The table below lists the density and mean nearest-neighbour distance of 10 crystals of the Cu3Au type that contain lead, calculated with r2SCAN in VASP 6.6.1. Unlike the other columns, the mean atomic mass came directly from the composition.

| crystal | mean atomic mass (u) | density (g/cm³) | mean nearest-neighbour distance (Å) |
|---|---|---|---|
| BaPb3 | 189.73 | 9.457 | 3.6117 |
| Ca3Pb | 81.86 | 4.230 | 3.5685 |
| SrPb3 | 177.30 | 9.389 | 3.5396 |
| LaPb3 | 190.13 | 10.425 | 3.4988 |
| CdPb3 | 183.50 | 10.416 | 3.4587 |
| YPb3 | 177.63 | 10.270 | 3.4375 |
| Cd3Pb | 136.11 | 9.195 | 3.2636 |
| Nb3Pb | 121.48 | 10.532 | 3.0032 |
| Pd3Pb | 131.62 | 12.895 | 2.8833 |
| Ni3Pb | 95.82 | 11.893 | 2.6647 |

The largest mean nearest-neighbour distance in the table belonged to BaPb3, at 3.6117 Å, and the smallest to Ni3Pb, at 2.6647 Å. As a rule, where the mean nearest-neighbour distance was larger, the density was lower. LaPb3 and Cd3Pb went against this trend. LaPb3 had the larger mean nearest-neighbour distance of the two (3.4988 Å against 3.2636 Å), yet its density was higher: 10.425 g/cm³ against 9.195 g/cm³. Ca3Pb (3.5685 Å) and SrPb3 (3.5396 Å) were nearly equal in mean nearest-neighbour distance. The density, however, was 4.230 g/cm³ for Ca3Pb and 9.389 g/cm³ for SrPb3.